**Computed minimum direct gap and density across crystals of three elements**

The table lists minimum direct gap and density for 10 crystals of three elements, calculated with r2SCAN+D3(BJ) in GPAW 26.7.0. The atomic mass column needs no calculation. Each value derives from the formula.

| crystal | structure | minimum direct gap (eV) | density (g/cm³) | mean atomic mass (u) |
|---|---|---|---|---|
| GaBP2 | P-4m2 | 0.96 | 3.78 | 35.6 |
| AlInO3 | R3m | 1.24 | 5.37 | 38.0 |
| AlBAs2 | Pmm2 | 0.78 | 3.52 | 46.9 |
| NaSnP | P6_3mc | 1.66 | 3.84 | 57.6 |
| InCuBr4 | C2/m | 0.76 | 5.16 | 83.0 |
| HfPtS4 | P3m1 | 1.72 | 6.65 | 83.6 |
| Pt4Se5S3 | P3m1 | 0.68 | 8.78 | 105.9 |
| Cd2AsI | R3m | 0.16 | 5.38 | 106.7 |
| ZrGeTe4 | Cmc2_1 | 0.56 | 6.30 | 112.4 |
| Ga2HgTe4 | I-4 | 1.22 | 6.34 | 121.5 |

The density ranges from 3.52 g/cm³ for AlBAs2 to 8.78 g/cm³ for Pt4Se5S3. Crystals with a higher mean atomic mass tend to have a higher density as well. Exceptions exist, among them NaSnP and AlInO3. The mean atomic mass of NaSnP is higher (57.6 u versus 38.0 u), while its density is lower (3.84 g/cm³ versus 5.37 g/cm³). NaSnP is less dense than AlInO3 even with heavier atoms, because its atoms take up more room (24.892 Å³ against 11.737 Å³). Density divides mean atomic mass by volume per atom, and here the volume term wins. Another case: Cd2AsI shows a higher mean atomic mass than HfPtS4 does (106.7 u and 83.6 u), and still its density, at 5.38 g/cm³, is lower than the 6.65 g/cm³ of HfPtS4. Cd2AsI has the heavier atoms but is still less dense than HfPtS4. Its atoms take up more room, 32.900 Å³ against 20.895 Å³. Density is mean atomic mass over volume per atom, so the larger volume accounts for the difference. The mean atomic mass hardly separates Pt4Se5S3 (105.9 u) from Cd2AsI (106.7 u), yet the density does: 8.78 g/cm³ for the first, 5.38 g/cm³ for the second.